Calculated maximum gap near the Fermi level, distance to the site's neighbours, change in volume per atom and maximum atomic spin moment of point defects in crystals that contain sulfur

In the table below are the maximum gap near the Fermi level, distance to the site's neighbours, change in volume per atom and maximum atomic spin moment of 6 point defects in crystals that contain sulfur. These values were not taken from elsewhere but calculated by us with PBEsol in VASP.

| crystal | crystal structure | defect | max. gap near the Fermi level (eV) | mean distance to neighbours (Å) | change in volume (%) | max. spin moment of an atom (μB) |
|---|---|---|---|---|---|---|
| LiPt2S3 | R-3m | 25% Co | 0.22 | 2.1953 | -2.4 | 0.945 |
| K2S | antifluorite | P-doped, cell of 24 atoms | 1.46 | 3.2605 | 1.7 | 0.316 |
| Na3AuS2 | R-3c | Ni-doped, cell of 24 atoms | 1.60 | 2.0891 | -1.0 | 0.719 |
| La2SO2 | P-3m1 | 16.7% As, +3% biaxial strain in the (0001) plane | 1.95 | 3.1046 | 1.2 | 0.306 |
| Mg3SeS2 | P3m1 | P-doped, cell of 24 atoms | 2.19 | 2.5342 | 1.0 | 0.290 |
| MgCdS2O8 | Amm2 | 12.5% N | 2.27 | 1.5708 | -1.3 | 0.515 |

The change in volume per atom ranges from -2.4 % for LiPt2S3 with 25% Co up to 1.7 % for P-doped K2S. In most cases, the crystals whose distance to the site's neighbours is larger are also those whose change in volume per atom is larger. The comparison between LiPt2S3 with 25% Co and Ni-doped Na3AuS2 runs the other way. Although the distance to the site's neighbours of LiPt2S3 with 25% Co is larger, at 2.1953 Å against 2.0891 Å, its change in volume per atom is smaller, at -2.4 % against -1.0 %.